**Minimum direct gap and mean nearest-neighbour distance in a set of single layers**

Here are 20 single layers. The columns show minimum direct gap and mean nearest-neighbour distance. These are calculated values. The method is PBEsol, and the program is GPAW 26.7.0.

\begin{tabular}{lrr}
\hline
crystal & minimum direct gap (eV) & mean nearest-neighbour distance (Å) \\
\hline
Ga2In2Te5Se & 0.35 & 2.65 \\
LaLuGeI2 & 0.43 & 3.01 \\
WPBr & 0.43 & 2.50 \\
GeSnSb4Se8 & 0.65 & 2.79 \\
GaTlSe2 & 0.82 & 2.57 \\
NaLuAsCl & 0.86 & 2.77 \\
Sc2Sb2Te3Se3 & 0.88 & 2.75 \\
PtTeSe & 1.21 & 2.58 \\
GeSnSeS & 1.23 & 2.54 \\
GaTlS2 & 1.24 & 2.47 \\
Hf2PtSnS8 & 1.33 & 2.48 \\
W4Se7S & 1.66 & 2.48 \\
Pt2SnS6 & 1.82 & 2.40 \\
ZrHfP2Br2 & 2.06 & 2.60 \\
HgBr2 & 2.20 & 2.64 \\
SnPbO2 & 2.65 & 2.25 \\
PbIBr & 2.97 & 3.09 \\
PbBr2 & 3.07 & 3.02 \\
PbF2 & 4.54 & 2.47 \\
MgBr2 & 4.83 & 2.67 \\
\hline
\end{tabular}

- There is no clear trend between the minimum direct gap and the mean nearest-neighbour distance. High and low values are mixed.
- The mean minimum direct gap is 3.31 eV for the 4 crystals that contain lead. It is 1.38 eV for the remaining ones.
- MgBr2 has the largest minimum direct gap in the table, at 4.83 eV. Ga2In2Te5Se has the smallest, at 0.35 eV.